The table below lists the maximum shift of a host atom and maximum gap near the Fermi level of 10 point defects in crystals that contain gallium, as I calculated them with PBE in VASP.

```
crystal    crystal structure                                                                                         defect  max. shift of a host atom (Å)  max. gap near the Fermi level (eV)
GaInP2                   R3m  P vacancy (next to 3 Ga and 1 In), +1.5% biaxial strain in the (0001) plane, cell of 27 atoms                           0.77                               0.971
Al5GaP6                   Cm                                                               H interstitial, cell of 37 atoms                           0.48                               1.302
Ga3InN4                 Amm2   N vacancy (next to 3 Ga and 1 In), −0.5% biaxial strain in the (010) plane, cell of 31 atoms                           0.41                               1.575
BaLiGaF6                P312                                                                    F vacancy, cell of 26 atoms                           0.32                               3.694
Al2GaInN4             P222_1                                                     Al vacancy (site 2 of 2), cell of 31 atoms                           0.24                               0.547
AlGa2AsP2               P3m1                                                              Ga interstitial, cell of 25 atoms                           0.23                               0.530
AlGa4InN6               P3m1                                                      N vacancy (site 5 of 6), cell of 35 atoms                           0.17                               0.776
AlGaIn2S6                 R3                                              Ga-on-In antisite (site 2 of 2), cell of 30 atoms                           0.13                               0.582
Ga3AlN4                 P3m1                                                            Ga-on-Al antisite, cell of 32 atoms                           0.06                               2.094
Al5Ga3As8               P3m1                                              Ga-on-Al antisite (site 5 of 5), cell of 48 atoms                           0.01                               0.805
```

I see no clear relation between the maximum shift of a host atom and the maximum gap near the Fermi level in this table. The maximum gap near the Fermi level ranges from 0.530 eV for the Ga interstitial in AlGa2AsP2 to 3.694 eV for the F vacancy in BaLiGaF6.